Crystals that contain indium: shear modulus and elastic constant C11

The following table brings together 6 crystals that contain indium, with shear modulus and elastic constant C11 for each, as calculated with SOGGA in the program VASP.

\begin{tabular}{lrr}
\hline
crystal & shear modulus (GPa) & C11 (GPa) \\
\hline
InAgSe2 (I-42d) & 13.9 & 67 \\
InP (rock salt) & 39.2 & 181 \\
AgInTe2 (I-42d) & 14.4 & 58 \\
YSc2InN4 (P4/mmm) & 131.6 & 362 \\
In4SeC2S (I-4) & 35.8 & 118 \\
InAs (rock salt) & 28.9 & 162 \\
\hline
\end{tabular}

The highest elastic constant C11 in the table belongs to YSc2InN4, at 362 GPa, while AgInTe2 sits at the other end with 58 GPa. There is a general trend linking the two properties. Crystals whose elastic constant C11 is higher mostly have a shear modulus that is higher too. Not every crystal follows suit. Although InAgSe2 exceeds AgInTe2 in elastic constant C11, with 67 GPa against 58 GPa, its shear modulus of 13.9 GPa is lower than that of AgInTe2, which is 14.4 GPa.